Below are distance to the site's neighbours and change in volume per atom for 13 point defects in crystals that contain mercury. They come from calculations with r2SCAN, carried out in VASP.

| crystal | crystal structure | defect | mean distance to neighbours (Å) | change in volume (%) |
|---|---|---|---|---|
| HgP2 | P6_3/mmc | 12.5% Ag | 3.38 | 3.5 |
| HgZnTe2 | R3m | In-doped, cell of 28 atoms | 2.87 | 2.8 |
| Cd3Hg3Se5S | P3m1 | Br-doped, cell of 36 atoms | 2.93 | 1.6 |
| HgSe | zinc blende | Cl-doped, cell of 32 atoms | 2.95 | 1.3 |
| HgS | zinc blende | 3.7% Pb | 2.78 | 1.2 |
| ZnHgTeS | R3m | In-doped, cell of 28 atoms | 2.61 | 1.1 |
| In2HgTe4 | I-4 | 10% Zr | 2.78 | 1.1 |
| Hg3TeS2 | P3m1 | In-doped, cell of 24 atoms | 2.62 | 0.9 |
| Cu2HgGeS4 | I-42m | In-doped, cell of 32 atoms | 2.54 | 0.9 |
| Zn3HgS4 | P3m1 | 5.56% Au | 2.47 | 0.3 |
| HgTe | wurtzite | Sb-doped, cell of 36 atoms | 2.73 | −0.4 |
| CdHg2Te3 | P3m1 | As-doped, cell of 24 atoms | 2.59 | −2.3 |
| Cd3Hg3Te4S2 | Pm | P-doped, cell of 24 atoms | 2.50 | −3.2 |

The distance to the site's neighbours is largest for HgP2 with 12.5% Ag, with 3.38 Å, and smallest for Zn3HgS4 with 5.56% Au, with 2.47 Å. Crystals with a larger change in volume per atom tend to have a larger distance to the site's neighbours as well, though not in every case. Compare In-doped Cu2HgGeS4 and Sb-doped HgTe: change in volume per atom 0.9 % and −0.4 %, distance to the site's neighbours 2.54 Å and 2.73 Å. Here the crystal with the larger change in volume per atom has the smaller distance to the site's neighbours, against the trend. In-doped HgZnTe2 likewise does not follow the pattern when set beside Cl-doped HgSe. With 2.8 % against 1.3 %, its change in volume per atom is larger, while its distance to the site's neighbours is smaller: 2.87 Å for In-doped HgZnTe2 and 2.95 Å for Cl-doped HgSe. Averaged over the 7 crystals that contain sulfur, the distance to the site's neighbours is 2.64 Å. For the rest it is 2.88 Å.